The calculations used LAK in VASP 6.6.1 and cover 14 crystals with the zinc-blende structure. For each, the table gives the Young's modulus and lattice parameter a.

\begin{tabular}{lrr}
\hline
crystal & Young's modulus (GPa) & a (Å) \\
\hline
SiC & 479 & 4.37 \\
HfC & 139 & 5.06 \\
AlP & 140 & 5.50 \\
GaP & 136 & 5.52 \\
InP & 93 & 5.98 \\
BAs & 312 & 4.83 \\
HgS & 41 & 6.05 \\
GaN & 228 & 4.55 \\
BP & 401 & 4.55 \\
SnC & 230 & 5.10 \\
AlSb & 84 & 6.27 \\
InN & 127 & 5.06 \\
CdS & 39 & 5.97 \\
BN & 909 & 3.63 \\
\hline
\end{tabular}

The Young's modulus is highest for BN and lowest for CdS. In most cases, the crystals with the higher Young's modulus have the smaller lattice parameter a. AlP and InN run against this tendency. AlP has the higher Young's modulus of the two (140 GPa against 127 GPa), yet its lattice parameter a is larger (5.50 Å against 5.06 Å). A further exception is found for AlSb relative to CdS. Its Young's modulus of 84 GPa is higher than the value of 39 GPa for CdS. Its lattice parameter a, however, is larger, at 6.27 Å compared with 5.97 Å. The Young's modulus decreases steadily along the series BP 401 GPa, AlP 140 GPa, GaP 136 GPa, InP 93 GPa, in which a single element moves down its group.